Calculated Fermi velocity, volume per atom and density of states near the Fermi level of crystals that contain zirconium

The table lists the Fermi velocity, volume per atom and density of states near the Fermi level of 10 crystals that contain zirconium, as calculated with RPBE in SIESTA.

```
crystal,structure,mean Fermi velocity (×10⁵ m/s),volume per atom (Å³),DOS within 0.2 eV of the Fermi level (states/eV per atom)
Zr2Ag,I4/mmm,4.02,22.06,0.6
Zr2Zn,I4/mmm,3.15,20.96,1.1
ZrTa,Cmmm,3.98,20.61,1.7
ZrW,Cmmm,4.92,18.95,1.3
ZrTaSi2,Pmmm,5.72,17.24,0.5
ZrTiSi2,Pmmm,4.12,16.77,0.5
ZrTaC,R3m,3.96,15.73,0.6
ZrN,rock salt,10.06,12.36,0.3
ZrMoN2,P-3m1,3.42,11.34,0.3
ZrTiN2,P4/mmm,7.07,11.22,0.4
```

A tendency is seen for the volume per atom to rise with the density of states near the Fermi level: a higher density of states near the Fermi level mostly goes with a larger volume per atom. An exception is found in ZrW and Zr2Ag: the density of states near the Fermi level of ZrW is higher (1.3 states/eV per atom against 0.6 states/eV per atom), yet its volume per atom is smaller (18.95 Å³ against 22.06 Å³). Averaged over the 3 crystals that contain nitrogen, the volume per atom is 11.64 Å³, while the remaining crystals average 18.90 Å³. The smallest volume per atom was calculated for ZrTiN2 and the largest for Zr2Ag, with values of 11.22 Å³ and 22.06 Å³ respectively.